Formation energy and mean nearest-neighbour distance for a set of crystals of space group Cmmm

For this exercise I calculated the formation energy and mean nearest-neighbour distance of 7 crystals of space group Cmmm with PBE, running CP2K 2026.2, and collected the results in the table below. Unlike the other columns, the mean atomic mass needs no calculation beyond the formula.

\begin{tabular}{lrrr}
\hline
crystal & formation energy (eV/atom) & mean atomic mass (u) & mean nearest-neighbour distance (Å) \\
\hline
AgW & 0.68 & 145.86 & 2.69 \\
HfSi & -0.51 & 103.29 & 2.70 \\
NbBiSe4 & -0.33 & 102.96 & 2.65 \\
ZnHgO2 & -0.77 & 74.49 & 2.07 \\
ZrSi & -0.57 & 59.65 & 2.75 \\
W2MoS3O6 & -1.18 & 54.65 & 2.01 \\
TiSi & -0.54 & 37.98 & 2.64 \\
\hline
\end{tabular}

The formation energy ranges from -1.18 eV/atom for W2MoS3O6 up to 0.68 eV/atom for AgW. Crystals with a higher mean atomic mass mostly have a higher formation energy as well. Not every pair fits. The formation energy of ZnHgO2 is lower than that of TiSi (-0.77 eV/atom against -0.54 eV/atom), although the mean atomic mass of ZnHgO2 is higher (74.49 u against 37.98 u). The series TiSi -0.54 eV/atom, ZrSi -0.57 eV/atom, HfSi -0.51 eV/atom replaces one element by the next ones down its group. The formation energy does not rise or fall consistently along it.